For 8 crystals that contain nitrogen, the formation energy and density of states near the Fermi level were calculated with PBEsol in SIESTA. The results are listed in the table below. The mean atomic masses are determined by the formulas, not by the calculations.

| crystal | formation energy (eV/atom) | DOS within 0.2 eV of the Fermi level (states/eV per atom) | mean atomic mass (u) |
|---|---|---|---|
| TaNb4N5 (I4/mmm) | −1.387 | 0.470 | 62.3 |
| Ti2N (rutile) | −1.633 | 0.485 | 36.6 |
| In4As2PN (R3m) | −0.044 | 0.090 | 81.8 |
| ZnCd2N2 (I4/mmm) | 0.180 | 0.096 | 63.6 |
| La3GaN4 (Pm-3m) | −1.042 | 0.350 | 67.8 |
| Ti2SiN (P6_3/mmc) | −1.518 | 0.358 | 34.5 |
| HfNb3N4 (R-3m) | −1.581 | 0.395 | 64.2 |
| Ta2Nb3CN4 (I4/mmm) | −1.217 | 0.411 | 70.9 |

The density of states near the Fermi level ranges from 0.090 states/eV per atom for In4As2PN to 0.485 states/eV per atom for Ti2N. There is a general tendency for the density of states near the Fermi level to be lower where the formation energy is higher. TaNb4N5 and HfNb3N4 run against this tendency. Although the formation energy of TaNb4N5 is higher, −1.387 eV/atom as against −1.581 eV/atom, its density of states near the Fermi level (0.470 states/eV per atom) is higher than that of HfNb3N4 (0.395 states/eV per atom). Averaged over the 3 crystals that contain niobium, the density of states near the Fermi level is 0.425 states/eV per atom, compared with 0.276 states/eV per atom for the rest.